# Films that contain aluminium, calculated ionisation energy and electron affinity

Calculations with vdW-DF-C09 in SIESTA 5.4.2 were carried out for 10 films that contain aluminium. The table lists the resulting ionisation energy and electron affinity. Before these calculations, all structures were relaxed with PBE.

```
crystal           crystal structure    film  ionisation energy (eV)  electron affinity (eV)
Al3AsP2(100)                  I-4m2   3.9 Å                    5.74                   3.654
Al2AsP(11-20)                  P3m1   5.9 Å                    5.47                   4.391
AlAs(110)               zinc blende   8.1 Å                    5.33                   4.140
Al2Ga3As5(11-20)                R3m   8.1 Å                    5.11                   3.967
AlGa2As3(010)                  Imm2  12.2 Å                    5.07                   4.067
AlInSbAs(11-20)                P3m1  19.7 Å                    4.77                   4.365
AlFeF5(100)                    Immm   5.4 Å                    4.72                   4.697
Al2Ga3Sb5(11-20)                R3m   6.6 Å                    4.68                   4.567
Sc3Al2N5(100)                  C2/m  13.9 Å                    4.54                   3.625
AlWN2(11-20)                   P3m1   6.0 Å                    3.91                   3.577
```

The upper end of the electron affinity range was 4.697 eV, for AlFeF5(100). The lower end was 3.577 eV, for AlWN2(11-20). Across these crystals, the ionisation energy gave no useful indication of the electron affinity.